Calculated values (SevenNet-0+D3(BJ), SevenNet) of the mean nearest-neighbour distance and surface energy for 17 films with (110) faces that contain oxygen follow.

<table>
<tr><th>crystal</th><th>crystal structure</th><th>film</th><th>mean nearest-neighbour distance (Å)</th><th>surface energy (J/m²)</th></tr>
<tr><td>SrO(110)</td><td>rock salt</td><td>5.4 Å</td><td>2.523</td><td>1.482</td></tr>
<tr><td>LaOF(110)</td><td>half-Heusler</td><td>6.1 Å</td><td>2.402</td><td>0.964</td></tr>
<tr><td>Ba3ZnN2O(110)</td><td>P4/mmm</td><td>5.7 Å</td><td>2.243</td><td>0.391</td></tr>
<tr><td>Ba2YNbO6(110)</td><td>Fm-3m</td><td>5.9 Å</td><td>2.135</td><td>1.359</td></tr>
<tr><td>ZnO(110)</td><td>zinc blende</td><td>8.1 Å</td><td>1.939</td><td>1.181</td></tr>
<tr><td>ZrTiO4(110)</td><td>C2/m</td><td>10.9 Å</td><td>1.919</td><td>0.819</td></tr>
<tr><td>Ta2O5(110)</td><td>Cmmm</td><td>11.1 Å</td><td>1.915</td><td>0.795</td></tr>
<tr><td>TiO2(110)</td><td>P4_2/mnm</td><td>6.5 Å</td><td>1.859</td><td>0.662</td></tr>
<tr><td>Al2O3(110)</td><td>C2/m</td><td>11.4 Å</td><td>1.768</td><td>2.269</td></tr>
<tr><td>Mg2As2O7(110)</td><td>C2/m</td><td>15.3 Å</td><td>1.767</td><td>0.752</td></tr>
<tr><td>SiO2(110)</td><td>rutile</td><td>14.7 Å</td><td>1.748</td><td>1.659</td></tr>
<tr><td>Y2Si2O7(110)</td><td>C2/m</td><td>5.4 Å</td><td>1.741</td><td>1.302</td></tr>
<tr><td>HfSiO4(110)</td><td>I4_1/amd</td><td>11.7 Å</td><td>1.719</td><td>1.572</td></tr>
<tr><td>Sc2Si2O7(110)</td><td>C2/m</td><td>5.1 Å</td><td>1.714</td><td>1.222</td></tr>
<tr><td>SiGeO4(110)</td><td>C222_1</td><td>5.0 Å</td><td>1.666</td><td>0.723</td></tr>
<tr><td>BeO(110)</td><td>P4_2/mnm</td><td>11.4 Å</td><td>1.546</td><td>3.898</td></tr>
<tr><td>SiCO4(110)</td><td>C222_1</td><td>4.5 Å</td><td>1.438</td><td>0.619</td></tr>
</table>

Here surface energy and mean nearest-neighbour distance vary without a clear connection. The largest mean nearest-neighbour distance in the table belongs to SrO(110) (2.523 Å), the smallest to SiCO4(110) (1.438 Å).